Here we have 12 crystals that contain germanium, and the table gives their degree of spin polarisation near the Fermi level and net spin moment per atom as we calculate them with LDA in FLEUR MaX-R8.1. We take the crystal structures as relaxed beforehand with PBE, and compute everything here on top of them.

| crystal | structure | degree of spin polarisation (%) | net moment per atom (μB) |
|---|---|---|---|
| Fe6SiGe | P4/mmm | 52.80 | 1.49 |
| Mn6GeSn | P4/mmm | 28.21 | 1.38 |
| MnPtGe | P6_3/mmc | 23.19 | 1.14 |
| Fe3Mo3Ge2 | Pmmm | 39.99 | 0.67 |
| FeGe | P6/mmm | 59.77 | 0.62 |
| VGe2B | R3m | 15.70 | 0.57 |
| MgCo4Ge | P-6m2 | 59.25 | 0.56 |
| MnGeN2 | P3m1 | 53.33 | 0.54 |
| Co6SiGe | P4/mmm | 37.84 | 0.34 |
| Co2PdPtGe2 | P-6m2 | 37.99 | 0.30 |
| CoPdGe | P3m1 | 27.47 | 0.26 |
| Co2SiGe | P4/mmm | 45.69 | 0.24 |

In this table, degree of spin polarisation near the Fermi level and net spin moment per atom don't track each other in any clear way.